For 7 point defects in crystals that contain manganese, the maximum atomic spin moment and gap between filled and empty levels were calculated with PBE using VASP 6.6.1. The results are given in the table. The structures used in these calculations had previously been relaxed with PBEsol.

```
crystal  crystal structure                                                                defect  max. spin moment of an atom (μB)  gap between filled and empty levels (eV)
MnAlFe2               Immm  Pt-doped, +0.75% biaxial strain in the (100) plane, cell of 32 atoms                               2.4                                     0.000
K2MnS2                Ibam                                                              12.5% Ba                               4.0                                     0.035
MnSO4                 Cmcm                                                               4.17% N                               4.5                                     0.184
KMnF3     cubic perovskite                                            Fe-doped, cell of 40 atoms                               4.5                                     0.000
Sr2MnO4             I4/mmm                                      O interstitial, cell of 29 atoms                               2.5                                     0.426
MnMoO4                P2/c                                            In-doped, cell of 24 atoms                               4.2                                     0.000
Mg3MnO4               C2/m                   O vacancy (next to 5 Mg and 1 Mn), cell of 31 atoms                               4.4                                     0.696
```

In this set of crystals, the gap between filled and empty levels does not follow the maximum atomic spin moment in any clear way.